**Results for crystals that contain potassium: band gap, formation energy and density**

This table gives the band gap, formation energy and density of 7 crystals that contain potassium as calculated with PBEsol in VASP. The mean atomic mass is given for reference and is obtained from the formula alone.

\begin{tabular}{lrrrrr}
\hline
crystal & structure & band gap (eV) & formation energy (eV/atom) & mean atomic mass (u) & density (g/cm³) \\
\hline
KYAu10 & P6/mmm & 0.000 & -0.26 & 174.8 & 14.40 \\
KNb2BiO6 & Amm2 & 0.000 & -2.23 & 53.0 & 6.69 \\
K2ZrWO6 & P4/mmm & 0.000 & -2.53 & 44.9 & 5.65 \\
K2AgBiSb2 & P-4m2 & 0.000 & -0.22 & 106.4 & 5.35 \\
K2Na3CuSb2 & R3m & 0.663 & -0.34 & 56.8 & 3.23 \\
KBa3 & Fm-3m & 0.000 & 0.13 & 112.8 & 3.05 \\
K2FeO4 & Cmcm & 0.803 & -1.45 & 28.3 & 2.68 \\
\hline
\end{tabular}

- No crystal here exceeds KYAu10 in density, which reaches 14.40 g/cm³, and none falls below K2FeO4, which comes to 2.68 g/cm³.
- Crystals with a higher density tend to have a smaller band gap.
- The tendency does not hold for K2Na3CuSb2 compared with KBa3. With 3.23 g/cm³ its density is higher than the 3.05 g/cm³ of KBa3, while its band gap of 0.663 eV is larger than 0.000 eV.

Not all of the crystals here are known to be makeable. Some exist only on paper, and the calculations do not settle the question.